Here are the calculated effective electron mass and band gap of 16 crystals of three elements. Method: MGGAC, run in VASP 6.6.1. All crystal structures had been relaxed with r2SCAN before these calculations. The mean atomic mass is not a calculated result. It follows from the formula.

```
crystal   structure  electron mass (mₑ)  mean atomic mass (u)  band gap (eV)
CuInS2        P-4m2               0.137                    61            0.6
PtSnO4         P2/m               0.365                    63            0.9
GaAgO2         P3m1               0.270                    52            1.1
ZnSiSb2       I-42d               0.367                    84            1.3
Zn3Te2S        P3m1               0.223                    81            1.4
ZnGeN2         R-3m               0.346                    42            1.8
Cd5Se4S         R3m               0.159                    91            1.8
YCuS2         P-4m2               0.351                    54            1.8
BeCd2Se3       P3m1               0.206                    78            2.1
BeCd4Se5        I-4               0.177                    85            2.2
Mg2VO3         Immm               0.391                    25            2.4
Ca3MgC8        Immm               0.477                    20            2.5
CaMg3C8        Immm               0.456                    17            2.7
CaIn2O4      spinel               0.319                    48            2.9
ZnSiN2         R-3m               0.435                    30            3.4
Mg4BeSe5        I-4               0.416                    50            4.2
```

- Of all crystals here, Ca3MgC8 has the largest effective electron mass (0.477 mₑ) and CuInS2 the smallest effective electron mass (0.137 mₑ).
- A higher mean atomic mass tends to go with a smaller effective electron mass.
- ZnSiSb2 and GaAgO2 break the trend. With 84 u, the mean atomic mass of ZnSiSb2 is higher than the 52 u of GaAgO2. The effective electron mass of ZnSiSb2 is larger, though: 0.367 mₑ against 0.270 mₑ.
- PtSnO4 and CaIn2O4 break the trend too. The mean atomic mass is 63 u for PtSnO4 and 48 u for CaIn2O4, so it is higher for PtSnO4. The effective electron mass is 0.365 mₑ for PtSnO4 and 0.319 mₑ for CaIn2O4, so PtSnO4's effective electron mass is larger.
- ZnSiSb2 and BeCd4Se5 match closely in mean atomic mass, at 84 u and 85 u. In effective electron mass they differ clearly, at 0.367 mₑ and 0.177 mₑ.